# Table of change in volume per atom and distance to the site's neighbours for point defects in crystals that contain antimony

The table below lists the change in volume per atom and distance to the site's neighbours of 12 point defects in crystals that contain antimony, calculated with PET-OMat-S in UPET 0.3.1.

| crystal | crystal structure | defect | change in volume (%) | mean distance to neighbours (Å) |
|---|---|---|---|---|
| GeSnSb2 | I-42d | 12.5% Bi | 0.733 | 3.18 |
| AlSb | zinc blende | 25% Pb | 9.761 | 2.99 |
| ZnGeSb2 | P-4m2 | In-doped, cell of 32 atoms | 1.395 | 3.07 |
| CsRbSb2O6 | Fm-3m | Ba-doped, cell of 40 atoms | 1.296 | 2.87 |
| In4Sb3P | P-43m | 12.5% Zn | −3.126 | 2.64 |
| In4Sb3As | P3m1 | Al-doped, cell of 32 atoms | −1.270 | 2.68 |
| Al2Ga2SbAs3 | P-4m2 | Se-doped, cell of 32 atoms | −1.189 | 2.59 |
| Zn2Sn2Sb3As | C2 | Pb-doped, cell of 32 atoms | 0.531 | 2.90 |
| Ga8SbAs7 | R3m | Zn-doped, cell of 48 atoms | −0.220 | 2.48 |
| Al4Sb3As | I-42m | 12.5% Pb | 4.467 | 2.93 |
| KHgSb | P-6m2 | Ag-doped, cell of 24 atoms | −1.583 | 2.75 |
| Al3In3Sb4P2 | P3m1 | 16.7% Si | 0.276 | 2.55 |

- As a rule, the change in volume per atom tends to be larger where the distance to the site's neighbours is larger.
- Against the tendency, the change in volume per atom of Ag-doped KHgSb is smaller than that of Al3In3Sb4P2 with 16.7% Si (−1.583 % against 0.276 %), even though Ag-doped KHgSb has the larger distance to the site's neighbours (2.75 Å against 2.55 Å).
- The distance to the site's neighbours ranges from 2.48 Å for Zn-doped Ga8SbAs7 to 3.18 Å for GeSnSb2 with 12.5% Bi.